Using r2SCAN in VASP 6.6.1, I worked out the band gaps for 9 crystals of space group R-3, and these calculated values make up the table below. The geometries come from an earlier relaxation with PBEsol. The mean atomic mass was not calculated but simply worked out from each formula.

<table>
<tr><th>crystal</th><th>mean atomic mass (u)</th><th>band gap (eV)</th></tr>
<tr><td>WMo6</td><td>108.5</td><td>0.00</td></tr>
<tr><td>SbTe3H</td><td>101.1</td><td>0.00</td></tr>
<tr><td>Cr2Te3</td><td>97.4</td><td>0.00</td></tr>
<tr><td>Cr2Se3</td><td>68.2</td><td>0.00</td></tr>
<tr><td>La2TiZnO6</td><td>48.7</td><td>3.50</td></tr>
<tr><td>La2CrFeO6</td><td>48.2</td><td>0.95</td></tr>
<tr><td>TiZnCl6</td><td>40.7</td><td>2.08</td></tr>
<tr><td>Cr2S3</td><td>40.0</td><td>0.69</td></tr>
<tr><td>ZnSiO3</td><td>28.3</td><td>4.65</td></tr>
</table>

The 3 crystals that contain zinc have a mean band gap of 3.41 eV, whereas the others have a mean of 0.27 eV. The data suggest that the mean atomic mass tends to decrease as the band gap increases, even if not every crystal follows this. La2TiZnO6 and Cr2S3 are a case where the tendency fails, since La2TiZnO6 has the larger band gap (3.50 eV compared with 0.69 eV) but a mean atomic mass that is higher (48.7 u compared with 40.0 u).